Table of volume per atom and formation energy for crystals that contain carbon

The table lists the volume per atom and formation energy of 7 crystals that contain carbon, calculated with PBE in VASP. The column for mean atomic mass follows directly from each formula and involves no calculation of the crystal.

| crystal | structure | volume per atom (Å³) | formation energy (eV/atom) | mean atomic mass (u) |
|---|---|---|---|---|
| Dy4Fe3C6 | R-3m | 14.3 | 0.48 | 68.43 |
| TaNb6C7 | P-6m2 | 11.6 | −0.21 | 58.75 |
| Tm3FeB5C2 | Cmcm | 11.0 | −0.42 | 58.25 |
| Ti2WSiC2 | P6_3mc | 12.0 | −0.64 | 55.28 |
| NbV2B2C | P-3m1 | 10.3 | −0.46 | 38.07 |
| BaC8 | Fddd | 12.5 | −0.20 | 25.94 |
| FeCuC2O6 | R-3 | 9.8 | −1.16 | 23.94 |

Dy4Fe3C6 has the largest volume per atom in the table, 14.3 Å³, and FeCuC2O6 the smallest, 9.8 Å³. As a rule, the formation energy is higher for the crystals whose volume per atom is larger. Compare Ti2WSiC2 and Tm3FeB5C2. The volume per atom is 12.0 Å³ for Ti2WSiC2 and 11.0 Å³ for Tm3FeB5C2, and the formation energy is −0.64 eV/atom for Ti2WSiC2 and −0.42 eV/atom for Tm3FeB5C2. The crystal with the larger volume per atom thus has the lower formation energy, against the tendency. With PBE, volumes usually come out slightly above measured values, which makes densities slightly too low.